### Crystals that contain selenium, with computed minimum optical phonon frequency, formation energy and maximum zone-centre phonon frequency without LO shift

Calculations with LDA in CP2K 2026.2 were carried out for 8 crystals that contain selenium, and the resulting minimum optical phonon frequency, formation energy and maximum zone-centre phonon frequency without LO shift are tabulated below.

| crystal | min. optical phonon at Γ (cm⁻¹) | formation energy (eV/atom) | max. phonon at Γ, no LO shift (cm⁻¹) |
|---|---|---|---|
| SbAsSe3 (R3m) | 61.42 | −0.17 | 227.03 |
| Sb2Te2Se (R-3m) | 50.66 | −0.18 | 180.47 |
| Ti2SeS3 (P3m1) | 43.78 | −1.46 | 401.53 |
| MoSeS (P6_3mc) | 31.84 | −0.89 | 447.46 |
| Al2SeS (P-3m1) | 23.19 | −0.84 | 481.22 |
| Hg3TeSe2 (P3m1) | 18.28 | −0.17 | 179.06 |
| Pb2SeS (Pmmn) | 12.70 | −0.56 | 192.88 |
| Ge4Se3S (Imma) | −108.53 | −0.24 | 194.57 |

- Crystals with a higher maximum zone-centre phonon frequency without LO shift are generally found to have a lower formation energy, although the trend is not followed in every case.
- The trend does not hold for SbAsSe3 and Pb2SeS: although SbAsSe3 has the higher maximum zone-centre phonon frequency without LO shift of the two (227.03 cm⁻¹ against 192.88 cm⁻¹), its formation energy of −0.17 eV/atom is higher than the −0.56 eV/atom of Pb2SeS.
- A further exception is given by Al2SeS and Ti2SeS3: Al2SeS has the higher maximum zone-centre phonon frequency without LO shift (481.22 cm⁻¹ against 401.53 cm⁻¹), yet its formation energy of −0.84 eV/atom is higher than the −1.46 eV/atom found for Ti2SeS3.

Each negative frequency in the table is taken to represent an imaginary mode, and it follows that the structure is not stable in this form.